**Results for crystals that contain tin: shear modulus, elastic constant C11 and elastic constant C12**

So far I have finished 11 crystals that contain tin. The table shows their shear modulus, elastic constant C11 and elastic constant C12, all calculated with PET-OMat-S in UPET.

| crystal | structure | shear modulus (GPa) | C11 (GPa) | C12 (GPa) |
|---|---|---|---|---|
| Ti2SnPbO6 | Fm-3m | 86 | 276.7 | 115 |
| Ge4SnC3 | P3m1 | 58 | 166.6 | 48 |
| Co2AgSn | Heusler | 47 | 161.8 | 129 |
| Mn3Rh3Sn2 | P4mm | 52 | 139.0 | 54 |
| Si2Ge2Sn | R3m | 40 | 117.5 | 32 |
| CuPd2Sn | P3m1 | 20 | 107.5 | 89 |
| Cu5AuSn6 | P-3m1 | 28 | 104.2 | 63 |
| Si2Ge3Sn3 | P3m1 | 28 | 83.3 | 27 |
| ZnSnS2 | R-3m | 15 | 82.6 | 58 |
| HfGe2Sn | R3m | 9 | 64.0 | 41 |
| InPdSn2 | P-3m1 | 12 | 63.8 | 51 |

I see a general tendency for a higher shear modulus to go with a higher elastic constant C11. The trend does not hold for Si2Ge3Sn3 and CuPd2Sn. Although the shear modulus of Si2Ge3Sn3 is higher (28 GPa compared with 20 GPa), its elastic constant C11 of 83.3 GPa is lower than the 107.5 GPa of CuPd2Sn. Of the crystals in the table, Ti2SnPbO6 has the highest shear modulus (86 GPa) and HfGe2Sn the lowest shear modulus (9 GPa).